# Notes on degree of spin polarisation near the Fermi level and net spin moment per atom in crystals of space group Fm-3m

For each of 9 crystals of space group Fm-3m, the degree of spin polarisation near the Fermi level and net spin moment per atom were calculated with PBEsol, using SIESTA 5.4.2, and are entered in the table. All crystal structures had first been relaxed with r2SCAN.

| crystal | degree of spin polarisation (%) | net moment per atom (μB) |
|---|---|---|
| Ba2FeMoO6 | 100.0 | 0.40 |
| La2TiCoO6 | 76.2 | 0.30 |
| La2AlFeSe6 | 36.3 | 0.38 |
| Ba2AlOsO6 | 15.4 | 0.26 |
| Ba2CoMoO6 | 99.9 | 0.30 |
| Ba2FeBiO6 | 46.5 | 0.30 |
| La2MnAlSe6 | 85.5 | 0.40 |
| Ba2TaRuO6 | 71.9 | 0.10 |
| Ba2MnMoO6 | 21.5 | 0.48 |

Between the net spin moment per atom and the degree of spin polarisation near the Fermi level there is no clear connection in this set. Of all entries, Ba2FeMoO6 shows the highest degree of spin polarisation near the Fermi level (100.0 %) and Ba2AlOsO6 the lowest (15.4 %).

Whether every crystal here can be made is not something these calculations show. Some are purely on paper.